All values in the table were calculated with SevenNet-0 using SevenNet. They cover the substitution energy, change in volume per atom and distance to the site's neighbours of 9 point defects in crystals that contain strontium.

```
crystal	crystal structure	defect	substitution energy (eV)	change in volume (%)	mean distance to neighbours (Å)
SrHfSb2	R-3m	Se-doped, cell of 28 atoms	-1.51	-1.620	3.0043
SrNb2PbO6	P4/mmm	Bi-doped, cell of 40 atoms	1.42	-0.212	3.0544
BaSrPd4As4	C2/m	Zn-doped, cell of 30 atoms	0.12	-0.151	2.6810
SrTiO3	cubic perovskite	K-doped, cell of 35 atoms	3.75	0.308	2.8481
Ba2SrZr2SnO9	Cmmm	F-doped, cell of 30 atoms	-0.18	1.645	2.2838
SrGaSiH	P3m1	Sn-doped, cell of 36 atoms	0.64	1.692	2.0816
BaSrTi2O6	R3m	P-doped, cell of 30 atoms	6.39	5.796	2.3658
SrSnF4	R-3m	S-doped, cell of 24 atoms	3.71	6.770	2.7344
SrSiO3	cubic perovskite	Se-doped, cell of 40 atoms	5.49	10.208	2.4316
```

A higher substitution energy mostly goes with a larger change in volume per atom. Bi-doped SrNb2PbO6 has a higher substitution energy than F-doped Ba2SrZr2SnO9, 1.42 eV against -0.18 eV, but a smaller change in volume per atom, -0.212 % against 1.645 %. This runs against the trend. Likewise, K-doped SrTiO3 has a higher substitution energy than Sn-doped SrGaSiH (3.75 eV vs. 0.64 eV) but the smaller change in volume per atom of the two (0.308 % vs. 1.692 %). With almost equal substitution energies, 3.75 eV and 3.71 eV, K-doped SrTiO3 and S-doped SrSnF4 still differ clearly in change in volume per atom: 0.308 % against 6.770 %. Neutral defects only. The reference for exchanged atoms is the pure elements.